# Mean nearest-neighbour distance and density of crystals of space group P6_3mc

For 10 crystals of space group P6_3mc, the mean nearest-neighbour distance and density were calculated at the GFN1-xTB level using tblite 0.8.0. The results are collected in the following table. The mean atomic mass column is derived from the formula of each crystal, not calculated.

| crystal | mean nearest-neighbour distance (Å) | density (g/cm³) | mean atomic mass (u) |
|---|---|---|---|
| Ge3Sn | 2.5155 | 5.34 | 84.1 |
| In3As2P | 2.6034 | 5.28 | 87.5 |
| SiGe2Sn | 2.4895 | 4.71 | 73.0 |
| TiC | 2.0155 | 4.69 | 29.9 |
| AlGa2As3 | 2.4588 | 4.67 | 65.2 |
| Ga3As2P | 2.4681 | 4.59 | 65.0 |
| SiGe3 | 2.4790 | 4.31 | 61.5 |
| Si2GeC3 | 1.9413 | 3.93 | 27.5 |
| Al4As3P | 2.3850 | 3.51 | 45.5 |
| Al3As2P | 2.3941 | 3.37 | 43.6 |

A higher mean atomic mass mostly goes with a higher density in this table. The trend does not hold for every pair. SiGe3 has the higher mean atomic mass (61.5 u against 29.9 u), yet its density is lower than that of TiC (4.31 g/cm³ against 4.69 g/cm³). Density equals the mean atomic mass divided by the volume per atom. For SiGe3 the volume per atom is 23.7 Å³, for TiC it is 10.6 Å³. The larger volume of SiGe3 more than offsets its heavier atoms, which makes SiGe3 the less dense crystal. Likewise, Al3As2P has a higher mean atomic mass than Si2GeC3, 43.6 u against 27.5 u, while the density of Al3As2P is lower than that of Si2GeC3, 3.37 g/cm³ against 3.93 g/cm³. Al3As2P is less dense than Si2GeC3 even though its atoms are heavier. The reason is the volume per atom, 21.5 Å³ for Al3As2P and 11.6 Å³ for Si2GeC3. Since density is mass over volume per atom, the larger volume decides the comparison. In the series Al3As2P 3.37 g/cm³, Ga3As2P 4.59 g/cm³, In3As2P 5.28 g/cm³, one element moves down a group of the periodic table, and the density rises at each step.